## Crystals that contain carbon: calculated minimum optical phonon frequency and formation energy

For 8 crystals that contain carbon, the table gives the minimum optical phonon frequency and formation energy as we calculate them with PET-OMat-S, using UPET.

| crystal | structure | min. optical phonon at Γ (cm⁻¹) | formation energy (eV/atom) |
|---|---|---|---|
| Si8Ge5C3 | Pm | -561.36 | 0.4607 |
| MgInB2C2 | Pmm2 | -86.89 | 0.3534 |
| Sc2Cu3Ru3C2 | P-4m2 | 53.26 | -0.0875 |
| Sn2C | antifluorite | -89.49 | 1.3032 |
| Si5GeC6 | P31m | 225.69 | -0.1493 |
| Zr3CN | R3c | 146.70 | -1.0960 |
| Si9C | Imm2 | 118.20 | 0.1059 |
| TaNbV2C4 | C2/m | 118.82 | -0.4879 |

In most cases, a higher minimum optical phonon frequency goes with a lower formation energy. Sn2C and Si8Ge5C3 go against this tendency: Sn2C has the higher minimum optical phonon frequency (-89.49 cm⁻¹ against -561.36 cm⁻¹), yet its formation energy is higher, 1.3032 eV/atom against 0.4607 eV/atom. The formation energy ranges from -1.0960 eV/atom for Zr3CN to 1.3032 eV/atom for Sn2C.

Negative values in the phonon table stand for imaginary frequencies. They tell us that this form of the structure is not stable.